## Crystals of space group Fm-3m, computed density, volume per atom and band gap

Calculated density, volume per atom and band gap for 10 crystals of space group Fm-3m follow. Method: r2SCAN, program: the unnamed code. Unlike the other columns, mean atomic mass is fixed by the formula.

```
crystal   mean atomic mass (u)  density (g/cm³)  volume per atom (Å³)  band gap (eV)
AlCu3                       54              7.5                  12.1            0.0
Sn3Se                      109              7.1                  25.4            0.0
LaH3                        35              5.4                  10.8            0.1
CoSi2                       38              5.1                  12.5            0.0
BeBr2                       56              4.1                  22.6            0.8
Rb3AsF6                     45              3.7                  20.2            4.6
BaBe3                       41              3.6                  19.0            0.0
SnF3                        44              3.5                  20.6            3.4
Rb2KAsF6                    40              3.5                  18.7            5.0
Mg2FeH6                     12              2.9                   7.1            2.5
```

Mean atomic mass and volume per atom tend to rise together: where mean atomic mass is higher, volume per atom is usually larger. AlCu3 and BaBe3 break the pattern. Mean atomic mass: 54 u for AlCu3, 41 u for BaBe3. Volume per atom: 12.1 Å³ for AlCu3, 19.0 Å³ for BaBe3, so the volume per atom of AlCu3 is smaller.